# Effective hole mass, band gap, mean nearest-neighbour distance and density of crystals of space group Pm

We calculated the effective hole mass, band gap, mean nearest-neighbour distance and density of 10 crystals of space group Pm with r2SCAN+D3(BJ), running the calculations in VASP. The table gathers the results.

```
crystal        hole mass (mₑ)  band gap (eV)  mean nearest-neighbour distance (Å)  density (g/cm³)
WMoTeS3                 0.890            1.0                                2.448              7.0
Hf2Se3S                 0.293            0.8                                2.597              7.1
Hg4SeS3                 0.785            1.5                                2.393              8.0
W3MoTe2S6               0.860            0.7                                2.450              7.6
W2Mo2TeSe4S3            0.923            0.8                                2.468              7.6
ZrHfSn2S8               0.780            1.3                                2.539              4.6
Bi2Sb2TeSe2S3           0.499            0.5                                2.811              6.3
Sb8Te5SeS6              0.616            0.6                                2.630              5.4
WMoSe3S                 0.847            1.0                                2.465              7.6
ZrHf3Se3S5              0.319            0.9                                2.568              6.0
```

As a rough rule, crystals with a larger band gap tend to have a smaller mean nearest-neighbour distance. Not every pair follows this rule. ZrHfSn2S8 has a larger band gap than W3MoTe2S6 (1.3 eV against 0.7 eV), yet its mean nearest-neighbour distance is larger: 2.539 Å against 2.450 Å. A mean band gap of 0.7 eV for the 5 crystals that contain tellurium stands against 1.1 eV for all the others. Start by finding the ends of the range. Hg4SeS3 has the largest band gap in the table, 1.5 eV, and Bi2Sb2TeSe2S3 has the smallest band gap, 0.5 eV.